For 6 point defects in crystals that contain platinum, the defect formation energy and outward shift of the neighbours were calculated with PBE+D3(BJ) using VASP 6.6.1, and the results are collected in the table below.

```
crystal     crystal structure                                                                  defect  defect formation energy (eV)  mean outward shift of neighbours (Å)
Pt2TeS3                  P3m1                                      S-on-Te antisite, cell of 24 atoms                        −0.458                                −0.055
Pt3TeSe2S3                 Cm                        S-on-Se antisite (site 1 of 2), cell of 27 atoms                        −0.068                                −0.027
PtSeS                    P3m1                                      S-on-Se antisite, cell of 27 atoms                        −0.127                                −0.019
PtSe2               CdI2 type  Pt vacancy, −1.5% biaxial strain in the (0001) plane, cell of 26 atoms                         2.522                                −0.017
TiPt2Se6                P-3m1                                     Pt-on-Ti antisite, cell of 36 atoms                         2.653                                −0.013
PtAs2                   P-3m1                                     As-on-Pt antisite, cell of 27 atoms                         0.334                                 0.069
```

The defect formation energy and the outward shift of the neighbours broadly rise together: entries whose defect formation energy is higher mostly have an outward shift of the neighbours that is larger too. An exception is the S-on-Se antisite in Pt3TeSe2S3 compared with the S-on-Se antisite in PtSeS: although the defect formation energy of the S-on-Se antisite in Pt3TeSe2S3 is higher (−0.068 eV against −0.127 eV), its outward shift of the neighbours is smaller (−0.027 Å against −0.019 Å).

If the table is divided according to whether the crystals contain sulfur, the 3 that do have a mean outward shift of the neighbours of −0.034 Å and the rest 0.013 Å. The outward shift of the neighbours ranges from −0.055 Å for the S-on-Te antisite in Pt2TeS3 up to 0.069 Å for the As-on-Pt antisite in PtAs2.

Energies are quoted for neutral defects and refer to atoms being exchanged with the pure elements.